Calculated maximum shift of a host atom, maximum atomic spin moment and gap between filled and empty levels of point defects in crystals that contain oxygen

For each of 7 point defects in crystals that contain oxygen, maximum shift of a host atom, maximum atomic spin moment and gap between filled and empty levels are given. These were obtained with PBE, run in VASP.

```
crystal    crystal structure                                     defect  max. shift of a host atom (Å)  max. spin moment of an atom (μB)  gap between filled and empty levels (eV)
NbVO5                     Cm           V interstitial, cell of 29 atoms                           0.53                             1.252                                      0.04
K6Si2O7               P2_1/c  K vacancy (site 1 of 3), cell of 29 atoms                           0.51                             0.098                                      0.00
ZrHfO4                P2_1/m          Li interstitial, cell of 25 atoms                           0.32                             0.259                                      0.06
LaYNb2O8                  C2          Nb interstitial, cell of 25 atoms                           0.28                             0.343                                      0.18
NaNiO2                  C2/m               Na vacancy, cell of 35 atoms                           0.23                             0.719                                      0.08
ScAlCu2O4              P-3m1               Sc vacancy, cell of 31 atoms                           0.14                             0.214                                      0.00
BaZrO3                I4/mcm               Ba vacancy, cell of 29 atoms                           0.14                             0.118                                      0.00
```

Where the gap between filled and empty levels is larger, the maximum atomic spin moment is usually larger as well. Compare the Nb interstitial in LaYNb2O8 (gap between filled and empty levels 0.18 eV, maximum atomic spin moment 0.343 μB) with the V interstitial in NbVO5 (gap between filled and empty levels 0.04 eV, maximum atomic spin moment 1.252 μB). The Nb interstitial in LaYNb2O8 has the larger gap between filled and empty levels, yet the smaller maximum atomic spin moment.